**Crystals that contain silicon: minimum optical phonon frequency, maximum zone-centre phonon frequency without LO shift and mean nearest-neighbour distance**

The table below lists the minimum optical phonon frequency, maximum zone-centre phonon frequency without LO shift and mean nearest-neighbour distance of 14 crystals that contain silicon, all calculated with PBEsol in the unnamed code.

```
crystal     structure  min. optical phonon at Γ (cm⁻¹)  max. phonon at Γ, no LO shift (cm⁻¹)  mean nearest-neighbour distance (Å)
Cs2SiI5Br        I4mm                            18.28                                310.56                                 2.90
SiSn              R3m                            32.06                                441.75                                 2.54
SrPt2Si        P6_222                            36.75                                469.92                                 2.55
Ti2SiGe          C2/m                            41.32                                351.03                                 2.60
Ti2NbMoSi4       Pmm2                            77.37                                426.43                                 2.61
NbMoSiC         P-6m2                           107.82                                615.81                                 2.27
Ti4AlSiN2       P-6m2                           114.22                                612.79                                 2.23
Ti2CdSi          Pmmm                           116.86                                313.44                                 2.72
TaW2Si6          C2/m                           128.88                                418.82                                 2.62
W2MoSi6          C2/m                           129.38                                444.60                                 2.59
VCo2Si2        I4/mmm                           133.12                                590.10                                 2.30
Ba2TiSiO6       Fm-3m                           151.18                                712.41                                 2.05
SiGeO4         I4_1md                           183.14                                878.27                                 1.79
CrSi2        fluorite                           251.93                                325.94                                 2.42
```

The mean nearest-neighbour distance is largest for Cs2SiI5Br, at 2.90 Å, and smallest for SiGeO4, at 1.79 Å. The mean nearest-neighbour distance and the maximum zone-centre phonon frequency without LO shift tend to move in opposite directions: crystals with a larger mean nearest-neighbour distance usually have a lower maximum zone-centre phonon frequency without LO shift. Ti2NbMoSi4 and CrSi2 go against the tendency. Although the mean nearest-neighbour distance of Ti2NbMoSi4 is larger (2.61 Å versus 2.42 Å), its maximum zone-centre phonon frequency without LO shift is higher than that of CrSi2 (426.43 cm⁻¹ versus 325.94 cm⁻¹).

These calculations say nothing about whether each crystal can be made. Several are known only on paper.